Crystals that contain copper: volume per atom and density

For 7 crystals that contain copper, volume per atom and density were calculated with PBE0-1/3 using the unnamed code. The results are listed below. The mean atomic mass is not a calculated result. It follows from the formula.

```
crystal	structure	mean atomic mass (u)	volume per atom (Å³)	density (g/cm³)
In2Cu2Se3S	C2	78.2	23.838	5.4
InCuSe2	I-42d	84.1	24.708	5.7
CuInS2	I-42d	60.6	21.437	4.7
Cu2SiS3	Cmc2_1	41.9	17.842	3.9
In2Cu2SeS3	C2	66.5	22.204	5.0
InCuSeS	Cc	72.3	23.002	5.2
ZnCu2GeSe4	I-42m	72.6	21.960	5.5
```

InCuSe2 has the largest volume per atom, 24.708 Å³, and Cu2SiS3 the smallest, 17.842 Å³. The table shows a tendency for mean atomic mass to be higher where volume per atom is larger. In2Cu2SeS3 and ZnCu2GeSe4 do not fit this pattern. Volume per atom is larger for In2Cu2SeS3 (22.204 Å³ against 21.960 Å³), while its mean atomic mass is lower (66.5 u against 72.6 u).